Calculations with MACE-MPA-0+D3(BJ) in MACE gave change in volume per atom and distance to the site's neighbours for 10 tin-doped crystals, as tabulated below.

| crystal | crystal structure | defect | change in volume (%) | mean distance to neighbours (Å) |
|---|---|---|---|---|
| GaAlN2 | P3m1 | Sn-doped, cell of 32 atoms | 3.1 | 2.06 |
| InAlN2 | P3m1 | Sn-doped, cell of 36 atoms | 0.3 | 2.07 |
| ScAl2InN4 | I-4 | Sn-doped, −1% biaxial strain in the (001) plane, cell of 32 atoms | 0.0 | 2.11 |
| Y3InN4 | R-3m | Sn-doped, cell of 32 atoms | -0.7 | 2.33 |
| GaS | P6_3/mmc | Sn-doped, cell of 32 atoms | 1.2 | 2.51 |
| Mo2Se3S | P-3m1 | Sn-doped, cell of 36 atoms | 1.5 | 2.59 |
| HfSe2 | CdI2 type | Sn-doped, cell of 27 atoms | 1.9 | 2.72 |
| GaTlTeSe | P-6m2 | Sn-doped, cell of 32 atoms | 0.5 | 2.78 |
| MoS2 | P6_3/mmc | Sn-doped, cell of 24 atoms | 0.8 | 2.81 |
| HgTe | zinc blende | Sn-doped, cell of 32 atoms | 2.1 | 3.10 |

Change in volume per atom is largest for Sn-doped GaAlN2 (3.1 %) and smallest for Sn-doped Y3InN4 (-0.7 %). No clear link between distance to the site's neighbours and change in volume per atom appears in these data.

The 3 crystals that contain indium have a mean change in volume per atom of -0.1 %. The others average 1.6 %. The distance to the site's neighbours of Sn-doped GaAlN2 is 2.06 Å, close to 2.07 Å for Sn-doped InAlN2. Their change in volume per atom values, 3.1 % and 0.3 %, are clearly apart.